Computed maximum atomic spin moment, volume per atom and formation energy for crystals of space group P4/mmm

Below are maximum atomic spin moment, volume per atom and formation energy of 15 crystals of space group P4/mmm. The values come from PBE calculations run in VASP.

<table>
<tr><th>crystal</th><th>max. spin moment of an atom (μB)</th><th>volume per atom (Å³)</th><th>formation energy (eV/atom)</th></tr>
<tr><td>FePdIr6</td><td>2.5</td><td>14.3</td><td>0.059</td></tr>
<tr><td>MnFe4Co2Pt</td><td>2.7</td><td>12.2</td><td>-0.006</td></tr>
<tr><td>Al3Co4C2</td><td>0.3</td><td>10.1</td><td>-0.010</td></tr>
<tr><td>Fe3Co2Ni</td><td>2.8</td><td>11.5</td><td>-0.013</td></tr>
<tr><td>MnFe5Co4</td><td>2.8</td><td>11.4</td><td>-0.017</td></tr>
<tr><td>Fe6NiPt</td><td>2.8</td><td>12.4</td><td>-0.022</td></tr>
<tr><td>Fe2Pd9Pt</td><td>3.3</td><td>14.9</td><td>-0.080</td></tr>
<tr><td>Mn6SiGeC2</td><td>1.1</td><td>10.7</td><td>-0.151</td></tr>
<tr><td>Zr5Co4Ni</td><td>1.1</td><td>16.3</td><td>-0.320</td></tr>
<tr><td>Lu2CrGa8</td><td>2.4</td><td>18.3</td><td>-0.347</td></tr>
<tr><td>Al4Ni15Ge</td><td>0.3</td><td>11.3</td><td>-0.401</td></tr>
<tr><td>Y4Mn3Ga16</td><td>2.2</td><td>18.2</td><td>-0.417</td></tr>
<tr><td>Al2CoPt</td><td>0.8</td><td>13.2</td><td>-0.759</td></tr>
<tr><td>MnFeBi2O6</td><td>3.2</td><td>11.6</td><td>-1.193</td></tr>
<tr><td>LiScFe2O4</td><td>2.6</td><td>10.2</td><td>-1.829</td></tr>
</table>

Al3Co4C2 (10.1 Å³) and LiScFe2O4 (10.2 Å³) are close in volume per atom, yet their maximum atomic spin moment is 0.3 μB and 2.6 μB. In this set, maximum atomic spin moment does not follow volume per atom in any clear way.